The values in the following table, the volume per atom and maximum zone-centre phonon frequency without LO shift of 14 crystals of two elements, were obtained from LDA calculations in SIESTA.

| crystal | structure | volume per atom (Å³) | max. phonon at Γ, no LO shift (cm⁻¹) |
|---|---|---|---|
| In5Sn | R32 | 25.230 | 119 |
| CdTe | P6_422 | 29.830 | 181 |
| In3Rh2 | P-3m1 | 18.551 | 212 |
| CaSe2 | I4/mmm | 23.944 | 234 |
| MgPd | CsCl type | 15.043 | 255 |
| Ge3Sn | P-4m2 | 25.498 | 263 |
| AlIr | CsCl type | 13.127 | 295 |
| TiAs | NiAs type | 16.918 | 296 |
| SnS2 | CdI2 type | 21.687 | 334 |
| InN | zinc blende | 15.357 | 470 |
| MoS2 | R3m | 16.865 | 470 |
| SnO2 | P4_2/mnm | 12.190 | 754 |
| Li2O | Pn-3m | 11.741 | 782 |
| SiO2 | CdI2 type | 9.010 | 853 |

- The highest maximum zone-centre phonon frequency without LO shift belongs to SiO2 (853 cm⁻¹) and the lowest to In5Sn (119 cm⁻¹).
- Crystals with a larger volume per atom tend to have a lower maximum zone-centre phonon frequency without LO shift.
- Not every pair fits, however. Compared with MgPd, SnS2 has the larger volume per atom, 21.687 Å³ against 15.043 Å³, and still its maximum zone-centre phonon frequency without LO shift of 334 cm⁻¹ is higher than the 255 cm⁻¹ of MgPd.
- The comparison of Ge3Sn and In3Rh2 gives one more exception, because Ge3Sn has the larger volume per atom (25.498 Å³ against 18.551 Å³) and still a maximum zone-centre phonon frequency without LO shift that is higher, namely 263 cm⁻¹ for Ge3Sn compared with 212 cm⁻¹ for In3Rh2.

Because LDA tends to give slightly smaller volumes than measured, the densities it yields are usually slightly too high.